The table below collects the Debye temperature and elastic constant C12 of 15 crystals that contain tantalum, all of which were calculated at the SevenNet-l3i5 level with SevenNet 0.13.0.

| crystal | structure | elastic Debye temperature (K) | C12 (GPa) |
|---|---|---|---|
| SrTaNO2 | P4mm | 435 | 103.79 |
| Ta3NbIr4 | I4/mmm | 245 | 238.13 |
| Sr2CaTa3O9 | P4/mmm | 390 | 101.59 |
| Ba2TaAlO6 | P4/mmm | 511 | 99.81 |
| Ta3Nb3AlPt | R3 | 253 | 157.71 |
| TaVC2 | P4/mmm | 587 | 256.80 |
| Ta3W3C2N | P3 | 313 | 194.24 |
| TiTa2Nb5C4 | P3m1 | 408 | 116.44 |
| TaNbN2 | P321 | 493 | 230.38 |
| TaAs | I4_1md | 315 | 185.00 |
| TaAlFe2 | Heusler | 382 | 224.90 |
| TaGeSnC | P3m1 | 195 | 81.66 |
| Sr2TaAlO6 | P4/mcc | 547 | 73.80 |
| TiTaC2 | P4/mmm | 658 | 226.80 |
| Ta2WCN2 | P3m1 | 491 | 245.25 |

Of the crystals in the table, TaVC2 has the highest elastic constant C12, at 256.80 GPa, while Sr2TaAlO6 has the lowest, at 73.80 GPa. The elastic constants C12 do not follow the Debye temperatures in any recognisable way across these crystals.